# Crystals that contain magnesium: mean nearest-neighbour distance, density and band gap

Values of mean nearest-neighbour distance, density and band gap were computed with PBE+D4 in CP2K 2026.2 for 14 crystals that contain magnesium. They are listed below.

<table>
<tr><th>crystal</th><th>mean nearest-neighbour distance (Å)</th><th>density (g/cm³)</th><th>band gap (eV)</th></tr>
<tr><td>Mg3Sb2 (P-3m1)</td><td>2.9037</td><td>3.99</td><td>0.2</td></tr>
<tr><td>MgZn2O3 (I-4m2)</td><td>1.9892</td><td>4.62</td><td>1.4</td></tr>
<tr><td>MgF2 (rutile)</td><td>2.0137</td><td>3.00</td><td>6.6</td></tr>
<tr><td>MgSiN2 (I-42d)</td><td>1.8425</td><td>3.13</td><td>3.7</td></tr>
<tr><td>MgCdTe2 (R3m)</td><td>2.8027</td><td>4.75</td><td>1.2</td></tr>
<tr><td>MgZnO2 (Cmmm)</td><td>1.9672</td><td>3.97</td><td>1.9</td></tr>
<tr><td>MgAu (CsCl type)</td><td>2.8385</td><td>10.43</td><td>0.0</td></tr>
<tr><td>Mg3ZnO4 (Pm-3m)</td><td>2.1383</td><td>4.29</td><td>2.0</td></tr>
<tr><td>LiMg2Au (Heusler)</td><td>2.8216</td><td>6.06</td><td>0.0</td></tr>
<tr><td>MgZnO2 (P-4m2)</td><td>1.9917</td><td>4.13</td><td>1.8</td></tr>
<tr><td>MgCdS2 (R-3m)</td><td>2.6327</td><td>4.45</td><td>1.4</td></tr>
<tr><td>Mg4AgAu3 (Im-3m)</td><td>2.8435</td><td>9.34</td><td>0.0</td></tr>
<tr><td>Mg2AgAu (P4/mmm)</td><td>2.8513</td><td>8.23</td><td>0.0</td></tr>
<tr><td>Mg3ZnS4 (P-6m2)</td><td>2.4284</td><td>2.71</td><td>1.6</td></tr>
</table>

For most crystals in the table, a larger band gap corresponds to a lower density. The trend is broken by Mg3ZnO4 and Mg3ZnS4. With 2.0 eV, Mg3ZnO4 has a larger band gap than Mg3ZnS4 with 1.6 eV, but the density of Mg3ZnO4 (4.29 g/cm³) is higher than that of Mg3ZnS4 (2.71 g/cm³). Of the crystals in the table, 4 contain gold. Their mean band gap is 0.0 eV, while that of the others is 2.2 eV.